Table of calculated gap between filled and empty levels and maximum shift of a host atom: point defects in crystals that contain oxygen

Below are 6 point defects in crystals that contain oxygen, each with its gap between filled and empty levels and maximum shift of a host atom as calculated with r2SCAN in VASP.

<table>
<tr><th>crystal</th><th>crystal structure</th><th>defect</th><th>gap between filled and empty levels (eV)</th><th>max. shift of a host atom (Å)</th></tr>
<tr><td>LiGaSiO4</td><td>C2/m</td><td>Li vacancy, cell of 27 atoms</td><td>0.000</td><td>0.08</td></tr>
<tr><td>Si2GeSnO8</td><td>Cmm2</td><td>Si vacancy (site 1 of 2), cell of 23 atoms</td><td>0.000</td><td>0.16</td></tr>
<tr><td>TiO2</td><td>Pbcn</td><td>Ti vacancy, cell of 23 atoms</td><td>0.298</td><td>0.33</td></tr>
<tr><td>GaInCu2O4</td><td>P-3m1</td><td>Cu interstitial, cell of 33 atoms</td><td>0.000</td><td>0.35</td></tr>
<tr><td>Na2CdSiO4</td><td>C222_1</td><td>O vacancy (site 2 of 2), cell of 31 atoms</td><td>2.684</td><td>0.48</td></tr>
<tr><td>ZrTi2Pb3O9</td><td>Pm</td><td>Pb vacancy (8-fold site), cell of 29 atoms</td><td>1.229</td><td>0.72</td></tr>
</table>

Crystals with a larger gap between filled and empty levels mostly have a larger maximum shift of a host atom as well. The Ti vacancy in TiO2 departs from this tendency: its gap between filled and empty levels is larger than that of the Cu interstitial in GaInCu2O4 (0.298 eV against 0.000 eV), yet its maximum shift of a host atom is smaller (0.33 Å against 0.35 Å).